### Crystals that contain germanium and their calculated transverse speed of sound and volume per atom

For each of 18 crystals that contain germanium, the workflow calculated the transverse speed of sound and volume per atom with PET-OMAD-S, using UPET. The results are collected in the following table.

| crystal | transverse speed of sound (km/s) | volume per atom (Å³) |
|---|---|---|
| SiGe3Sn2N8 (R-3m) | 4.586 | 10.704 |
| Si4GeSn (Cm) | 3.180 | 22.463 |
| SiGe3C2 (P6_3/mmc) | 3.147 | 12.764 |
| Si2Ge3SnN8 (R-3m) | 5.379 | 9.914 |
| TiNbSi2Ge2 (F222) | 4.060 | 14.912 |
| CaGe2 (R-3m) | 2.971 | 23.359 |
| Nb2Ge2SnC (I-4m2) | 1.767 | 19.914 |
| LiBe2Ge2 (P4/nmm) | 3.127 | 14.196 |
| Ti2WSi3Ge3 (C2) | 3.810 | 14.375 |
| Pt8Si5Ge3 (Pm) | 2.131 | 15.354 |
| Mg4GePb (P4/mmm) | 2.616 | 23.902 |
| PdPt3Si2Ge2 (Pm) | 2.224 | 15.448 |
| GeSn2TeSe3 (Cm) | 1.705 | 26.070 |
| Ge3Sn2Te2Se3 (R3m) | 1.786 | 25.365 |
| Si3Ge7 (R3m) | 3.093 | 21.814 |
| Si3Ge (P-4m2) | 3.902 | 20.596 |
| Ge5Sn (I-4m2) | 2.395 | 24.666 |
| Si3Ge2PbC2 (Cmm2) | 2.868 | 16.873 |

Comparing the columns shows that a lower transverse speed of sound mostly accompanies a larger volume per atom, even if the pattern has exceptions. One exception is Si4GeSn compared with Pt8Si5Ge3. Although the volume per atom of Si4GeSn is larger, at 22.463 Å³ against 15.354 Å³, its transverse speed of sound of 3.180 km/s is higher than the 2.131 km/s of Pt8Si5Ge3.